**Calculated minimum direct gaps of crystals of three elements**

The minimum direct gaps of 19 crystals of three elements were calculated with r2SCANh. The program was the unnamed code. The results are in the table. Before these calculations, the structures had been relaxed with r2SCAN. The mean atomic mass does not come from the calculations. It is found from the formula alone.

\begin{tabular}{lrr}
\hline
crystal & minimum direct gap (eV) & mean atomic mass (u) \\
\hline
MgHfO3 (R3c) & 6.8 & 50.2 \\
K2TiF6 (P-3m1) & 6.6 & 26.7 \\
SrHfO3 (Pnma) & 5.7 & 62.8 \\
MgTiO3 (R3c) & 5.0 & 24.0 \\
AlAgO2 (R-3m) & 4.1 & 41.7 \\
Mg2TeSe (I-42d) & 3.5 & 63.8 \\
YAl4N5 (C2/m) & 3.4 & 26.7 \\
YGa4N5 (C2/m) & 2.7 & 43.8 \\
LiNbO2 (P6\_3/mmc) & 2.4 & 33.0 \\
InAlN2 (P-4m2) & 2.2 & 42.5 \\
Ge3Sn3N8 (R-3m) & 2.1 & 49.0 \\
Ga2In3P5 (Imm2) & 1.8 & 63.9 \\
YSc4N5 (C2/m) & 1.8 & 33.9 \\
Ga5InP6 (P3m1) & 1.8 & 54.1 \\
Sc2GeTe (I-42d) & 1.2 & 72.5 \\
Lu2GeTe (I-42d) & 1.1 & 137.5 \\
Ga5InAs6 (P3m1) & 1.0 & 76.1 \\
ZnSnSb2 (I-42d) & 0.6 & 106.9 \\
In2GeTe (I-42d) & 0.6 & 107.5 \\
\hline
\end{tabular}

The mean atomic mass of SrHfO3 is 62.8 u, close to the 63.9 u of Ga2In3P5. The minimum direct gap, however, is 5.7 eV for SrHfO3 and 1.8 eV for Ga2In3P5. Crystals with a higher mean atomic mass mostly have a smaller minimum direct gap.

SrHfO3 has a higher mean atomic mass than YSc4N5 (62.8 u against 33.9 u). Yet its minimum direct gap is larger: 5.7 eV against 1.8 eV. Compare MgHfO3 and YAl4N5 as well. The mean atomic mass is 50.2 u for MgHfO3 and 26.7 u for YAl4N5. The higher mean atomic mass thus belongs to MgHfO3. Even so, the minimum direct gap of MgHfO3 (6.8 eV) is larger than that of YAl4N5 (3.4 eV). Split the table in two. The 3 crystals that contain magnesium have a mean minimum direct gap of 5.1 eV. The rest have 2.4 eV.